The table lists the maximum zone-centre phonon frequency without LO shift and density of 17 crystals of three elements, calculated with PET-OMat-S+D3(BJ) in UPET. The mean atomic mass is not a calculated result but follows from the formula.

| crystal | structure | mean atomic mass (u) | max. phonon at Γ, no LO shift (cm⁻¹) | density (g/cm³) |
|---|---|---|---|---|
| TaSbCl8 | P2 | 59 | 391 | 3.4 |
| Si3Ge3N8 | C2 | 30 | 913 | 4.7 |
| ScAgI4 | P2/m | 110 | 232 | 5.4 |
| MoSeS | P6_3mc | 69 | 438 | 6.2 |
| AgBS2 | I-42d | 46 | 650 | 4.8 |
| Al5InAs6 | C222 | 58 | 383 | 4.1 |
| Sc5GaN6 | P-6m2 | 32 | 674 | 4.0 |
| Mg3Te2Se | P3m1 | 68 | 318 | 3.7 |
| ZnPbP2 | I-42d | 84 | 344 | 5.9 |
| SiGe5N8 | R-3m | 36 | 836 | 6.2 |
| WMoS4 | P-6m2 | 68 | 460 | 6.4 |
| CdSCl | P2_1/m | 60 | 334 | 4.5 |
| Hf2Se3S | C2/m | 104 | 294 | 7.3 |
| BeGa2O4 | P2_1/m | 30 | 831 | 4.4 |
| GaSbSe3 | Pnma | 86 | 302 | 5.3 |
| TaAsCl8 | P2 | 54 | 393 | 3.3 |
| In5As4P | Cm | 90 | 305 | 5.4 |

Si3Ge3N8 has the highest maximum zone-centre phonon frequency without LO shift (913 cm⁻¹), while ScAgI4 has the lowest maximum zone-centre phonon frequency without LO shift (232 cm⁻¹). The maximum zone-centre phonon frequency without LO shift and the mean atomic mass broadly run in opposite directions: crystals with a higher maximum zone-centre phonon frequency without LO shift generally have a lower mean atomic mass. Compare WMoS4 with Al5InAs6: the maximum zone-centre phonon frequency without LO shift is 460 cm⁻¹ against 383 cm⁻¹, so higher for WMoS4, while the mean atomic mass of WMoS4 is higher, 68 u against 58 u. MoSeS and CdSCl also run against the tendency. The maximum zone-centre phonon frequency without LO shift of MoSeS is higher (438 cm⁻¹ versus 334 cm⁻¹), but its mean atomic mass is higher than that of CdSCl (69 u versus 60 u). The mean maximum zone-centre phonon frequency without LO shift is 808 cm⁻¹ over the 3 crystals that contain nitrogen and 405 cm⁻¹ over the remainder.